For 9 point defects in crystals that contain ruthenium, the distance to the site's neighbours and change in volume per atom were calculated with PBE. The calculations were run in the unnamed plane-wave code, and the results are collected in the table below.

```
crystal     crystal structure                                              defect  mean distance to neighbours (Å)  change in volume (%)
TiIr2RuO8                Pmmm                          Cl-doped, cell of 24 atoms                             2.21                  4.84
TiRu2WO8                 Cmm2                                             12.5% F                             2.20                  2.79
Al2NiRu               Heusler                          Pt-doped, cell of 32 atoms                             2.61                  1.08
RhRu3                   P-6m2  8.33% Au, −0.5% biaxial strain in the (0001) plane                             2.71                  0.93
Al4CuRu                P4/nmm                          Pt-doped, cell of 24 atoms                             2.58                  0.59
BaSrRu2O6                Amm2                           N-doped, cell of 30 atoms                             1.78                  0.33
PtRu2                    Immm                          Pd-doped, cell of 27 atoms                             2.76                  0.30
Au4Ru                    R-3m    25% Pt, +1.5% biaxial strain in the (0001) plane                             2.87                  0.20
Ba3NaRu2O9           P6_3/mmc                          La-doped, cell of 30 atoms                             2.91                 -2.36
```

In general, the change in volume per atom falls as the distance to the site's neighbours rises, though not in every case. The tendency does not hold for Pt-doped Al2NiRu and N-doped BaSrRu2O6: Pt-doped Al2NiRu has the larger distance to the site's neighbours, 2.61 Å against 1.78 Å, but a larger change in volume per atom, 1.08 % against 0.33 %. The 4 crystals that contain oxygen have a mean distance to the site's neighbours of 2.27 Å. For the others, the mean is 2.71 Å.